**Crystals that contain selenium: calculated volume per atom, density of states near the Fermi level, density and formation energy**

The table lists volume per atom, density of states near the Fermi level, density and formation energy for 17 crystals that contain selenium. All values were calculated with PBE+D3(BJ) in GPAW 26.7.0.

| crystal | structure | volume per atom (Å³) | DOS within 0.2 eV of the Fermi level (states/eV per atom) | density (g/cm³) | formation energy (eV/atom) |
|---|---|---|---|---|---|
| TiMo2SeS5 | P3m1 | 17.708 | 0.20 | 4.991 | -1.04 |
| ZrPtSe3S | P3m1 | 21.763 | 0.16 | 7.061 | -0.93 |
| HfSnSe2S2 | C2/m | 23.841 | 0.17 | 6.028 | -0.91 |
| HfTeSe | P-6m2 | 26.400 | 0.35 | 8.073 | -0.90 |
| HfTaVSe6 | P3m1 | 21.369 | 0.46 | 7.634 | -0.90 |
| ZrPtSe2S2 | P-3m1 | 20.544 | 0.12 | 6.848 | -0.89 |
| HfPtSe4 | P-3m1 | 22.412 | 0.13 | 8.514 | -0.84 |
| HfPtTeSe3 | P3m1 | 23.598 | 0.20 | 8.656 | -0.82 |
| ZrReSe4 | P-6m2 | 21.846 | 0.61 | 7.516 | -0.63 |
| NbWTeSe3 | P3m1 | 21.483 | 0.68 | 8.261 | -0.57 |
| TaSnSe2S2 | P-6m2 | 21.556 | 0.41 | 6.698 | -0.54 |
| CoSe | P4/nmm | 16.976 | 1.13 | 6.745 | -0.24 |
| GaCuSeS | P3m1 | 21.214 | 0.51 | 4.781 | -0.21 |
| ReWSnSe6 | Cm | 21.333 | 0.34 | 8.325 | -0.21 |
| ReWTe2Se2 | P3m1 | 21.518 | 0.51 | 10.073 | -0.11 |
| BiSe2 | P6_3/mmc | 26.778 | 0.78 | 7.584 | -0.06 |
| CuSbSe2 | Immm | 26.870 | 0.19 | 5.303 | 0.10 |

Between the volume per atom and the density, this table shows no clear connection. To get the density in g/cm³, take the mean atomic mass in u. Divide it by the volume per atom in Å³. Then multiply by 1.6605. Of all entries, ReWTe2Se2 has the highest density (10.073 g/cm³). GaCuSeS has the lowest (4.781 g/cm³).